For 8 crystals that contain lanthanum I ran AM05 calculations in Quantum ESPRESSO 7.5. The table gives the resulting density of states near the Fermi level and degree of spin polarisation near the Fermi level. The geometries come from an earlier PBEsol relaxation. The mean atomic mass follows from the formula alone.

```
crystal                    mean atomic mass (u)  DOS within 0.2 eV of the Fermi level (states/eV per atom)  degree of spin polarisation (%)
LaFe3O6 (P3m1)                             40.2                                                       0.41                             9.41
KLaRu2O6 (P4/mmm)                          47.6                                                       0.69                             3.24
La2TiCoO6 (P4/mmm)                         48.1                                                       0.18                            10.60
LaFeO3 (cubic perovskite)                  48.6                                                       0.48                            62.65
La2NiGeO6 (P4/mmm)                         50.5                                                       0.14                            20.94
La2NiSnO6 (P4/mmm)                         55.1                                                       0.18                            10.22
LaFeS3 (cubic perovskite)                  58.2                                                       0.75                            69.16
La2ScFeSe6 (Fm-3m)                         85.2                                                       0.55                            84.63
```

La2ScFeSe6 has the highest degree of spin polarisation near the Fermi level in the table, 84.63 %. KLaRu2O6 has the lowest, 3.24 %. The mean atomic mass and the degree of spin polarisation near the Fermi level tend to rise together in this table. Compare La2NiSnO6 and LaFeO3. The mean atomic mass of La2NiSnO6 is higher (55.1 u against 48.6 u), but its degree of spin polarisation near the Fermi level, 10.22 %, is lower than that of LaFeO3, 62.65 %. I split the table: 4 crystals contain iron, with a mean degree of spin polarisation near the Fermi level of 56.46 %. The rest have a mean of 11.25 %.